## Arsenic-doped crystals: distance to the site's neighbours, change in volume per atom and substitution energy

Unnamed-code calculations with r2SCAN+D4 give the distance to the site's neighbours, change in volume per atom and substitution energy of the 11 arsenic-doped crystals listed here.

```
crystal	crystal structure	defect	mean distance to neighbours (Å)	change in volume (%)	substitution energy (eV)
Sr2Ca2BiSbO	I4mm	As-doped, cell of 35 atoms	3.28	-1.52	-0.603
Sr5TeSe4	I4/m	As-doped, cell of 40 atoms	3.19	0.30	3.106
Li2Se	antifluorite	As-doped, cell of 48 atoms	2.60	0.40	3.360
CuInS2	I-42d	As-doped, cell of 32 atoms	2.59	2.26	2.723
BaAl2Se2S2	Cccm	As-doped, cell of 28 atoms	2.44	0.79	3.086
Ga2TeSe2	I4_1md	As-doped, cell of 30 atoms	2.44	-0.65	1.322
Ga2S3	Cc	As-doped, cell of 40 atoms	2.42	0.74	2.125
Ga3InSe3S	P3m1	As-doped, cell of 32 atoms	2.40	-0.80	1.603
Ga3InSeS3	P3m1	As-doped, cell of 32 atoms	2.38	-0.46	1.778
InN	wurtzite	As-doped, cell of 48 atoms	1.86	-0.50	2.078
BN	wurtzite	As-doped, cell of 72 atoms	1.82	3.26	9.958
```

Where the change in volume per atom is larger, the substitution energy is usually higher too. Counter to this, the substitution energy of As-doped CuInS2 (2.723 eV) is lower than that of As-doped Li2Se (3.360 eV), although As-doped CuInS2 has the larger change in volume per atom (2.26 % against 0.40 %). Likewise, the larger change in volume per atom of As-doped Ga2S3 relative to As-doped Sr5TeSe4 (0.74 % vs. 0.30 %) coincides with a lower substitution energy (2.125 eV vs. 3.106 eV). Extremes of change in volume per atom: As-doped BN at 3.26 % and As-doped Sr2Ca2BiSbO at -1.52 %.

All defects are neutral. Their energies are for atom exchange with the pure elements.